**Calculated minimum direct gap, ionisation energy and electron affinity of single layers**

The calculations cover 9 single layers. They were run with SCAN in GPAW 26.7.0. The table collects the resulting minimum direct gap, ionisation energy and electron affinity. Structure relaxation was done separately, with PBEsol.

| crystal | minimum direct gap (eV) | ionisation energy (eV) | electron affinity (eV) |
|---|---|---|---|
| ZrSnS4 | 1.3 | 6.883 | 6.3 |
| TiSn2S6 | 1.2 | 6.711 | 5.8 |
| HfTiSe2S2 | 1.0 | 6.628 | 5.7 |
| ZrHfS4 | 1.5 | 6.687 | 5.3 |
| SnSe2 | 1.4 | 6.255 | 5.2 |
| Sb2As2Te3S3 | 0.4 | 4.934 | 4.6 |
| Sc2Sb2Te3S3 | 1.4 | 5.227 | 4.2 |
| GeP | 2.0 | 5.843 | 4.0 |
| WMoSe4 | 1.6 | 5.393 | 3.8 |

A higher ionisation energy usually means a larger electron affinity in this table. The link is a tendency, not an exact one. Compare GeP with Sb2As2Te3S3. The ionisation energy of GeP is higher, 5.843 eV against 4.934 eV. But the electron affinity of GeP is smaller, 4.0 eV against 4.6 eV. Among the crystals that contain tin, 3 in all, the mean ionisation energy is 6.616 eV. Among the remaining ones it is 5.785 eV.